### A look at mean nearest-neighbour distance, minimum direct gap and density in crystals that contain sodium

For 7 crystals that contain sodium, we calculated the mean nearest-neighbour distance, minimum direct gap and density with r2SCAN, using VASP, and gathered the results in the table. Unlike the other properties, the mean atomic mass needs no calculation beyond simple arithmetic, since it comes straight from the formula.

| crystal | structure | mean atomic mass (u) | mean nearest-neighbour distance (Å) | minimum direct gap (eV) | density (g/cm³) |
|---|---|---|---|---|---|
| NaHSeO4 | P2_1/c | 23.85 | 1.555 | 4.4 | 3.10 |
| NaBeAgF4 | P6_3 | 30.84 | 1.754 | 3.0 | 3.88 |
| NaLi3H4 | Pmmm | 5.98 | 2.049 | 4.1 | 1.05 |
| NaTi2BiO6 | P4/mmm | 42.37 | 2.080 | 2.8 | 6.06 |
| NaLiLa2Hf4O12 | P1 | 60.68 | 2.112 | 4.4 | 7.75 |
| NaIrS2 | P-3m1 | 69.83 | 2.523 | 1.6 | 6.46 |
| NaGeI3 | cubic perovskite | 95.26 | 3.163 | 0.4 | 3.97 |

A larger mean nearest-neighbour distance mostly comes with a smaller minimum direct gap. Compare NaLiLa2Hf4O12 with NaBeAgF4. NaLiLa2Hf4O12 has a larger mean nearest-neighbour distance, 2.112 Å against 1.754 Å, and still its minimum direct gap, at 4.4 eV, is larger than that of NaBeAgF4, at 3.0 eV.